## Calculated volume per atom and minimum direct gap for crystals that contain aluminium

This file covers 11 crystals that contain aluminium. Their volume per atom and minimum direct gap are results of calculations with LDA in SIESTA 5.4.2, not measured values.

| crystal | volume per atom (Å³) | minimum direct gap (eV) |
|---|---|---|
| LiAlC2O6 (R-3) | 8.25 | 5.06 |
| Sr2NbAlO6 (Fm-3m) | 11.47 | 2.95 |
| Ga3AlN4 (Cm) | 10.93 | 2.69 |
| AlB4N5 (Cm) | 8.78 | 2.54 |
| ScAlN2 (R-3m) | 9.54 | 2.46 |
| Al3GaIn2N6 (Cm) | 11.92 | 1.78 |
| YAl2InN4 (P2/m) | 10.67 | 1.58 |
| Y2AlInN4 (P3m1) | 15.12 | 1.33 |
| GaAl3As4 (P-43m) | 22.64 | 1.28 |
| GaAlSb2 (P-4m2) | 28.48 | 0.58 |
| AlIn3N4 (P3m1) | 14.05 | 0.42 |

Within the table, the minimum direct gap is largest for LiAlC2O6, at 5.06 eV, and smallest for AlIn3N4, at 0.42 eV. Crystals with a larger volume per atom tend to have a smaller minimum direct gap, although the relation is not strict. One case that departs from this is Sr2NbAlO6, whose volume per atom of 11.47 Å³ exceeds the 9.54 Å³ of ScAlN2, while its minimum direct gap of 2.95 eV is larger than the 2.46 eV of ScAlN2. Separating the 4 crystals that contain indium from the others gives mean values of the minimum direct gap of 1.28 eV and 2.51 eV, respectively.